Calculated values (MACE-MPA-0, MACE 0.3.16) of the outward shift of the neighbours, maximum shift of a host atom and defect formation energy are tabulated for 12 point defects in crystals that contain hafnium.

```
crystal     crystal structure                                                                 defect  mean outward shift of neighbours (Å)  max. shift of a host atom (Å)  defect formation energy (eV)
ZrHfO4                  P-4m2  Hf vacancy, +2.4% biaxial strain in the (001) plane, cell of 47 atoms                                  0.36                          0.420                        15.417
ZrHf2Si3N8                 P1                              N vacancy (site 8 of 8), cell of 27 atoms                                 -0.03                          0.270                         2.270
HfGeO4                 I4_1/a                                    Ge-on-Hf antisite, cell of 24 atoms                                 -0.03                          0.195                         8.154
HfTiCN                  I-4m2                    C vacancy (next to 4 Hf and 2 Ti), cell of 31 atoms                                  0.07                          0.154                         2.007
Hf4TaC5                  I4/m                    C vacancy (next to 5 Hf and 1 Ta), cell of 29 atoms                                  0.09                          0.128                         1.376
ZrHf3O8                  Pmm2                              O vacancy (site 4 of 6), cell of 23 atoms                                  0.09                          0.115                         5.564
Ba3ZrHf2O9             P4/mmm                             Ba vacancy (site 1 of 2), cell of 29 atoms                                  0.07                          0.106                         8.031
HfTaCN                     Cm                    C vacancy (next to 1 Hf and 5 Ta), cell of 23 atoms                                  0.03                          0.100                         1.170
ZrHfN2                 P4/mmm    Zr vacancy, +1% biaxial strain in the (001) plane, cell of 31 atoms                                  0.02                          0.076                         2.446
ZrHf2Sn3N8                 P1                      Zr-on-Sn antisite (site 2 of 3), cell of 28 atoms                                  0.00                          0.071                        -3.739
HfTa2C3                 P-3m1                             C vacancy (next to 6 Ta), cell of 23 atoms                                  0.03                          0.046                         0.818
ZrHf2C3                 P-3m1                                    Zr-on-Hf antisite, cell of 24 atoms                                  0.02                          0.017                         0.322
```

Crystals with a higher defect formation energy mostly have a larger maximum shift of a host atom as well. Against the tendency, the maximum shift of a host atom of the Ba vacancy in Ba3ZrHf2O9 is smaller than that of the N vacancy in ZrHf2Si3N8 (0.106 Å against 0.270 Å), although the Ba vacancy in Ba3ZrHf2O9 has the higher defect formation energy (8.031 eV against 2.270 eV). An exception is also observed between the Zr vacancy in ZrHfN2 and the C vacancy in Hf4TaC5. With defect formation energy values of 2.446 eV and 1.376 eV, the higher defect formation energy belongs to the Zr vacancy in ZrHfN2. However, the maximum shift of a host atom of the Zr vacancy in ZrHfN2 (0.076 Å) is smaller than that of the C vacancy in Hf4TaC5 (0.128 Å). Averaged over the 4 crystals that contain oxygen, the maximum shift of a host atom is 0.209 Å. Over the remaining crystals it is 0.108 Å.

Only neutral defects were considered, and atoms were taken as exchanged with the pure elements.